# Volume per atom, band gap and density of crystals that contain boron

The table lists volume per atom, band gap and density for 9 crystals that contain boron, calculated with PBEsol in VASP 6.6.1.

| crystal | volume per atom (Å³) | band gap (eV) | density (g/cm³) |
|---|---|---|---|
| BN (NiAs type) | 5.348 | 1.57 | 3.85 |
| Fe2CoNiB2 (Cm) | 8.594 | 0.00 | 8.08 |
| Sc3In2BN6 (P3m1) | 10.688 | 0.60 | 5.95 |
| GaBPN (Pmc2_1) | 11.704 | 0.29 | 4.45 |
| TaNb2B6 (R-3m) | 9.079 | 0.00 | 8.77 |
| NbVB4 (Immm) | 8.458 | 0.00 | 6.12 |
| VCrB2 (Amm2) | 8.486 | 0.00 | 6.09 |
| Rb2KTa3B2O12 (Amm2) | 13.303 | 2.64 | 6.03 |
| InB3N4 (P-43m) | 7.986 | 3.36 | 5.28 |

Where the band gap is larger, the density is mostly lower. Against this tendency, Rb2KTa3B2O12 has a larger band gap than GaBPN (2.64 eV against 0.29 eV) and still a higher density (6.03 g/cm³ against 4.45 g/cm³).